### Table of band gap, lattice parameter a, shear modulus and elastic constant C11 for crystals of space group P-43m

VASP calculations with r2SCAN+D3(BJ) gave the band gap, lattice parameter a, shear modulus and elastic constant C11 of the 6 crystals of space group P-43m tabulated below.

| crystal | band gap (eV) | a (Å) | shear modulus (GPa) | C11 (GPa) |
|---|---|---|---|---|
| SnI4 | 1.294 | 6.15 | 4 | 9 |
| Al4Sb3P | 1.217 | 5.97 | 36 | 98 |
| SnBr4 | 2.397 | 5.67 | 4 | 10 |
| Al4As3P | 1.669 | 5.60 | 47 | 125 |
| SnCl4 | 3.443 | 5.31 | 5 | 13 |
| AlIn3N4 | 0.896 | 4.82 | 68 | 209 |

The elastic constant C11 mostly follows the shear modulus, being higher in crystals whose shear modulus is higher.